Computed in-plane Young's modulus and mean nearest-neighbour distance for sheets that contain hafnium

With PET-MAD-S 1.6 in UPET 0.3.1, the in-plane Young's modulus and mean nearest-neighbour distance were calculated for 8 sheets that contain hafnium, and the table collects the results.

```
crystal,in-plane Young's modulus (N/m),mean nearest-neighbour distance (Å)
Hf4BrN4Cl3,139,2.29
HfS3,93,2.33
HfS2,71,2.55
HfSeS,69,2.59
Hf3Se2S4,68,2.57
Hf3Se5S,64,2.61
HfSe2,62,2.67
HfTe2,46,2.89
```

At the extremes of in-plane Young's modulus stand Hf4BrN4Cl3 with 139 N/m and HfTe2 with 46 N/m. Crystals with a larger mean nearest-neighbour distance tend to have a lower in-plane Young's modulus. A counterexample is HfSeS, whose mean nearest-neighbour distance of 2.59 Å is larger than the 2.57 Å of Hf3Se2S4, while its in-plane Young's modulus, 69 N/m, is higher than the 68 N/m found for Hf3Se2S4.